12 films that contain tantalum, density of states near the Fermi level and work function. All values calculated with optB88-vdW in CP2K. Geometry relaxation was done separately, with PBE.

```
crystal,crystal structure,film,DOS within 0.2 eV of the Fermi level (states/eV per atom),work function (eV)
HfTaC2(10-10),R-3m,5.6 Å,0.55,4.50
TaNbAl6(010),C2/m,9.6 Å,0.45,4.64
TaNbCN(11-20),R3m,6.3 Å,0.58,4.27
Ta2C(001),Fd-3m,4.4 Å,0.65,4.27
TaNi3(100),Pmmn,6.4 Å,0.45,4.90
TiTaC2(110),P4/mmm,13.3 Å,0.31,4.16
TaNbAsP(010),Imm2,5.1 Å,0.96,4.71
TiTaAl4(010),Amm2,5.9 Å,0.63,4.54
TaGe2(0001),P6_222,13.6 Å,0.64,4.54
TaMoN2(10-10),P-3m1,7.5 Å,0.45,4.62
ZrTa2N3(10-10),P-62m,13.7 Å,0.36,5.13
TaMoN(100),P4/nmm,7.7 Å,0.69,4.26
```

ZrTa2N3(10-10) has the largest work function in the table (5.13 eV), TiTaC2(110) the smallest (4.16 eV). Work function and density of states near the Fermi level show no clear relation in this table. The 4 crystals that contain carbon have a mean work function of 4.30 eV, the others one of 4.67 eV.